We calculated the band gaps of 12 crystals that contain calcium with optB86b-vdW, using VASP 6.6.1, and collected the results in the table. Before these calculations, the structures had been relaxed with a different method, PBEsol. Mean atomic masses were taken from the formulas, not from the calculations.

| crystal | structure | mean atomic mass (u) | band gap (eV) |
|---|---|---|---|
| CaWO4 | I4_1/a | 47.99 | 4.05 |
| CaHf2PbO6 | P4/mmm | 70.03 | 3.31 |
| Ca2ZrTiO6 | I4/m | 31.52 | 2.90 |
| CaTi2PbO6 | R3m | 43.90 | 2.45 |
| BaCaTi2O6 | R3m | 36.91 | 2.30 |
| SrCaTi2O6 | R3m | 31.94 | 2.21 |
| KCaLuH6 | P-6m2 | 28.91 | 2.05 |
| CaC2 | P-1 | 21.37 | 1.32 |
| SrCaRu2O6 | I-42m | 42.58 | 0.00 |
| CaNb2PbO6 | P4/mmm | 52.91 | 0.00 |
| CaCuP | P6_3/mmc | 44.87 | 0.00 |
| Ca2Ir3O8 | R-3m | 60.37 | 0.00 |

The mean atomic mass does not follow the band gap in any clear way here.

Some of these crystals exist only on paper, and calculations like these do not show which of them can be made.